Here we compare 9 crystals of space group P3m1 in terms of their formation energy and effective hole mass. The values were computed with PBEsol, using Quantum ESPRESSO 7.5.

```
crystal     formation energy (eV/atom)  hole mass (mₑ)
ZnHgS2                          -0.463            0.16
ZrSi5C6                         -0.133            0.27
Zn3CdSeS3                       -0.718            0.34
MgZn2S3                         -1.008            0.42
Zn5HgS6                         -0.697            0.49
Ga3InB2N6                       -0.324            0.72
Sc3Al2GaN6                      -1.419            0.73
BaTiS3                          -1.425            0.95
MgZnGeO3                        -1.568            1.78
```

There is a general tendency for the effective hole mass to be smaller where the formation energy is higher. The tendency breaks down for Ga3InB2N6 and Zn3CdSeS3: Ga3InB2N6 has the higher formation energy of the two (-0.324 eV/atom against -0.718 eV/atom), yet its effective hole mass (0.72 mₑ) is larger than that of Zn3CdSeS3 (0.34 mₑ). Of the crystals in the table, ZrSi5C6 has the highest formation energy, at -0.133 eV/atom, and MgZnGeO3 the lowest, at -1.568 eV/atom.